Listed are 18 point defects in crystals that contain silicon with their change in volume per atom, distance to the site's neighbours and substitution energy, all computed at the SevenNet-l3i5 level in SevenNet 0.13.0.

```
crystal     crystal structure                                                               defect  change in volume (%)  mean distance to neighbours (Å)  substitution energy (eV)
WMoSi4               I4_1/amd                                           Pb-doped, cell of 24 atoms                  4.94                             2.81                     6.009
ZnAg2SiO4                  Pc                                           Au-doped, cell of 32 atoms                  2.21                             2.32                     3.853
SiC               zinc blende                                           In-doped, cell of 54 atoms                  2.07                             2.15                     3.453
Ca3SiO5                   R3m                                            S-doped, cell of 27 atoms                  4.82                             2.10                     3.317
CoNi3Si8                Pm-3m                                           Bi-doped, cell of 24 atoms                  6.43                             2.54                     2.597
Mg2SiO4                 P-3m1                                            F-doped, cell of 42 atoms                  3.26                             1.76                     2.416
NiSi2                fluorite                                           Cu-doped, cell of 24 atoms                  1.92                             2.46                     1.837
HfNi2Si2               I4/mmm                                           Al-doped, cell of 25 atoms                  1.36                             2.41                     1.218
SiGe                     P3m1                                            S-doped, cell of 24 atoms                 -0.44                             2.41                     0.525
CePd2Si2               I4/mmm  Ga-doped, −1.6% biaxial strain in the (001) plane, cell of 25 atoms                  0.64                             2.54                     0.472
Si7Ge                    R-3m  N-doped, +0.8% biaxial strain in the (0001) plane, cell of 32 atoms                 -2.39                             2.20                     0.437
Si                    diamond                                           Ge-doped, cell of 54 atoms                  0.28                             2.41                     0.045
Si3Ge5                     Cm                                            P-doped, cell of 32 atoms                 -0.67                             2.42                    -0.025
Li2Si                    R-3m                                           Ge-doped, cell of 24 atoms                  0.67                             2.37                    -0.218
CoNiSi4                  R-3m                                           Mn-doped, cell of 24 atoms                  0.09                             2.35                    -0.247
NbPt2Si3               Pmc2_1                                           Ti-doped, cell of 24 atoms                 -0.24                             2.74                    -0.279
Cu2HgSiTe4              I-42m                                           In-doped, cell of 40 atoms                  1.64                             2.81                    -0.590
Si3C                      R3m                                            B-doped, cell of 28 atoms                 -3.28                             1.65                    -0.666
```

- The change in volume per atom is largest for Bi-doped CoNi3Si8 and smallest for B-doped Si3C, at 6.43 % and -3.28 %.
- Where the substitution energy is higher, the change in volume per atom is mostly larger as well.
- S-doped SiGe and In-doped Cu2HgSiTe4 run against the tendency. S-doped SiGe has the higher substitution energy, 0.525 eV against -0.590 eV, yet the smaller change in volume per atom, -0.44 % against 1.64 %.
- The same reversal holds for N-doped Si7Ge relative to Mn-doped CoNiSi4: a higher substitution energy (0.437 eV against -0.247 eV) together with a smaller change in volume per atom (-2.39 % against 0.09 %).

Each defect is neutral, and its energy is for exchange of atoms with the pure elements.